The table lists the calculated maximum gap near the Fermi level, distance to the site's neighbours and change in volume per atom of 7 point defects in crystals that contain phosphorus, obtained with r2SCAN in the unnamed plane-wave code.

```
crystal     crystal structure                      defect  max. gap near the Fermi level (eV)  mean distance to neighbours (Å)  change in volume (%)
AlGa5As3P3                 Pm  Te-doped, cell of 24 atoms                                 1.3                           2.6760                  2.96
AlP                  wurtzite                    4.17% Te                                 2.2                           2.6663                  1.37
BaCuSi2P3              P2_1/m  Pb-doped, cell of 28 atoms                                 0.7                           2.6336                  3.79
GaP               zinc blende                    6.25% Bi                                 1.5                           2.6178                  2.88
ZnSnP2                  I-42d  Pb-doped, cell of 40 atoms                                 1.1                           2.6029                  0.54
AlGa3P4                 P-43m  Ni-doped, cell of 32 atoms                                 1.1                           2.2672                 −0.95
BaMg2P2O8                 R-3                    12.5% As                                 5.8                           1.6900                  0.96
```

In most cases the change in volume per atom is larger where the distance to the site's neighbours is larger. Te-doped AlGa5As3P3 departs from this: its distance to the site's neighbours is larger than that of Pb-doped BaCuSi2P3 (2.6760 Å against 2.6336 Å), yet its change in volume per atom is smaller (2.96 % against 3.79 %). The distance to the site's neighbours of AlP with 4.17% Te (2.6663 Å) is close to that of Pb-doped BaCuSi2P3 (2.6336 Å), while the change in volume per atom is 1.37 % and 3.79 % respectively. Among these crystals the distance to the site's neighbours is largest for Te-doped AlGa5As3P3 (2.6760 Å) and smallest for BaMg2P2O8 with 12.5% As (1.6900 Å).